## Data on point defects in crystals that contain gold: outward shift of the neighbours and maximum shift of a host atom

For each of 12 point defects in crystals that contain gold, the table gives the outward shift of the neighbours and maximum shift of a host atom as calculated with EAM in LAMMPS 22 Jul 2025.

```
crystal   crystal structure                                                                   defect  mean outward shift of neighbours (Å)  max. shift of a host atom (Å)
Fe6AuPt              P4/mmm              Au-on-Fe antisite (next to 8 Fe and 4 Pt), cell of 32 atoms                                  0.06                          0.069
MgAu              CsCl type                                      Mg-on-Au antisite, cell of 32 atoms                                  0.02                          0.038
CoAu3            Cu3Au type                                             Co vacancy, cell of 31 atoms                                  0.00                          0.003
Au3Pd            Cu3Au type                                      Pd-on-Au antisite, cell of 32 atoms                                 -0.01                          0.013
AgAu3                  R-3m                                             Ag vacancy, cell of 31 atoms                                 -0.03                          0.063
CuAu2                 P-3m1                                             Au vacancy, cell of 26 atoms                                 -0.03                          0.034
Mg2Cu3Au               R-3m  Cu vacancy, −0.75% biaxial strain in the (0001) plane, cell of 23 atoms                                 -0.04                          0.127
Cu3Au                 P-6m2                                             Au vacancy, cell of 35 atoms                                 -0.04                          0.053
Ag2AuPd                Pmm2               Ag vacancy (next to 6 Ag, 2 Au and 4 Pd), cell of 31 atoms                                 -0.04                          0.074
CuAu3            Cu3Au type                                             Au vacancy, cell of 31 atoms                                 -0.05                          0.083
Au2PdPt                P2/m               Au vacancy (next to 6 Au, 2 Pd and 4 Pt), cell of 31 atoms                                 -0.05                          0.087
Zr4CoAu                I422                                      Co-on-Au antisite, cell of 24 atoms                                 -0.09                          0.123
```

On the whole, a larger outward shift of the neighbours goes with a smaller maximum shift of a host atom. The Au-on-Fe antisite in Fe6AuPt is an exception: its outward shift of the neighbours is larger than that of the Au vacancy in CuAu2 (0.06 Å against -0.03 Å), yet its maximum shift of a host atom is larger (0.069 Å against 0.034 Å). The values of maximum shift of a host atom span the interval between the Co vacancy in CoAu3, with 0.003 Å, and the Cu vacancy in Mg2Cu3Au, with 0.127 Å.